### Calculated mean nearest-neighbour distance, density and band gap of crystals that contain lithium

The table below lists the mean nearest-neighbour distance, density and band gap of 10 crystals that contain lithium, calculated with optB88-vdW in SIESTA.

<table>
<tr><th>crystal</th><th>structure</th><th>mean nearest-neighbour distance (Å)</th><th>density (g/cm³)</th><th>band gap (eV)</th></tr>
<tr><td>Li2AuSn</td><td>F-43m</td><td>2.844</td><td>7.7</td><td>0.00</td></tr>
<tr><td>Li2PbAsN</td><td>P4/mmm</td><td>2.338</td><td>6.0</td><td>0.00</td></tr>
<tr><td>Li2TaNbO6</td><td>C2</td><td>2.004</td><td>5.3</td><td>3.51</td></tr>
<tr><td>LiNbO3</td><td>R-3</td><td>1.950</td><td>4.3</td><td>3.77</td></tr>
<tr><td>LiAlO2</td><td>R3m</td><td>1.903</td><td>3.0</td><td>5.36</td></tr>
<tr><td>Li2CuCl3</td><td>P-3m1</td><td>2.574</td><td>3.0</td><td>2.51</td></tr>
<tr><td>LiAl3</td><td>Cu3Au type</td><td>2.874</td><td>2.2</td><td>0.00</td></tr>
<tr><td>Li6SeS2</td><td>I4/mmm</td><td>2.519</td><td>2.0</td><td>3.42</td></tr>
<tr><td>K4Li2AsP</td><td>Amm2</td><td>2.895</td><td>2.0</td><td>0.84</td></tr>
<tr><td>Li2S</td><td>antifluorite</td><td>2.487</td><td>1.6</td><td>3.56</td></tr>
</table>

On the whole, the mean nearest-neighbour distance runs against the band gap, with a larger band gap usually accompanied by a smaller mean nearest-neighbour distance. This does not hold for Li2CuCl3 and Li2PbAsN. The band gap of Li2CuCl3 is larger (2.51 eV against 0.00 eV), while its mean nearest-neighbour distance is larger (2.574 Å against 2.338 Å). K4Li2AsP and Li2AuSn also depart from the tendency. The band gap of K4Li2AsP is larger (0.84 eV versus 0.00 eV), but its mean nearest-neighbour distance of 2.895 Å is larger than the 2.844 Å of Li2AuSn. At 2.895 Å, the mean nearest-neighbour distance of K4Li2AsP is the largest in the table, while LiAlO2 has the smallest, 1.903 Å. For Li2TaNbO6 and Li2S, the band gap is nearly identical (3.51 eV, 3.56 eV), while the mean nearest-neighbour distance is 2.004 Å and 2.487 Å respectively.